### Calculated transverse speed of sound, band gap and bulk modulus of crystals of space group R-3m

The table collects calculated transverse speed of sound, band gap and bulk modulus for 14 crystals of space group R-3m. The method was PBE, and the unnamed program.

```
crystal     transverse speed of sound (km/s)  band gap (eV)  bulk modulus (GPa)
Ta2VB6                                  4.63           0.00                 294
Ni3Ru                                   3.28           0.00                 218
Sc3Zn2GaO8                              3.92           2.87                 151
CdPbTe2                                 1.53           0.00                  42
Zn2CrAl3S8                              3.66           1.40                  86
TaW6Mo                                  2.83           0.00                 286
Sn2Se3S                                 1.99           0.36                  32
Ga6As                                   2.35           0.00                  43
Ge2SeS                                  3.04           0.00                  61
Ni3SnPbS2                               1.86           0.00                  61
AgBiO2                                  1.61           0.94                  87
TaV2B6                                  5.39           0.00                 287
Cd2SeS                                  2.19           0.00                  66
Al4Ni3Ag                                3.18           0.00                 130
```

The transverse speed of sound ranges from 1.53 km/s for CdPbTe2 to 5.39 km/s for TaV2B6. As a rule, though not always, the crystals whose bulk modulus is higher are also those whose transverse speed of sound is higher.

Compare TaW6Mo with Zn2CrAl3S8. The bulk modulus of TaW6Mo is 286 GPa, that of Zn2CrAl3S8 86 GPa, and yet the transverse speed of sound of TaW6Mo (2.83 km/s) is lower than that of Zn2CrAl3S8 (3.66 km/s). With a bulk modulus of 86 GPa, Zn2CrAl3S8 is very close to AgBiO2, at 87 GPa. The transverse speed of sound is another matter: 3.66 km/s for Zn2CrAl3S8, 1.61 km/s for AgBiO2.